Using VASP and the BEEF-vdW method, we computed the volume per atom, formation energy and density for 8 crystals that contain boron, and the table gathers them in one place. One column is different in kind: the mean atomic mass is simply worked out from the formula of each crystal.

| crystal | structure | volume per atom (Å³) | mean atomic mass (u) | formation energy (eV/atom) | density (g/cm³) |
|---|---|---|---|---|---|
| BS | wurtzite | 11.914 | 21.44 | 0.51 | 3.0 |
| BS | NiAs type | 10.884 | 21.44 | 0.95 | 3.3 |
| InBAsP | R3m | 19.261 | 57.88 | 0.02 | 5.0 |
| BSbAsP | R3m | 19.341 | 59.62 | 0.01 | 5.1 |
| Zr2AlB6 | R-3m | 9.810 | 30.48 | -0.64 | 5.2 |
| InBSb2 | P3m1 | 27.058 | 92.29 | 0.46 | 5.7 |
| Ni5Pd3B4 | Cm | 10.868 | 54.66 | -0.13 | 8.4 |
| NiPd7B4 | Cm | 12.758 | 70.57 | -0.19 | 9.2 |

The largest volume per atom belongs to InBSb2 (27.058 Å³), while Zr2AlB6 has the smallest (9.810 Å³). As a rule of thumb, the volume per atom follows the mean atomic mass here. A crystal whose mean atomic mass is higher mostly has a volume per atom that is larger. One exception is Ni5Pd3B4. Its mean atomic mass of 54.66 u is higher than the 21.44 u of BS (wurtzite), but its volume per atom, at 10.868 Å³, is smaller than that of BS (wurtzite), at 11.914 Å³.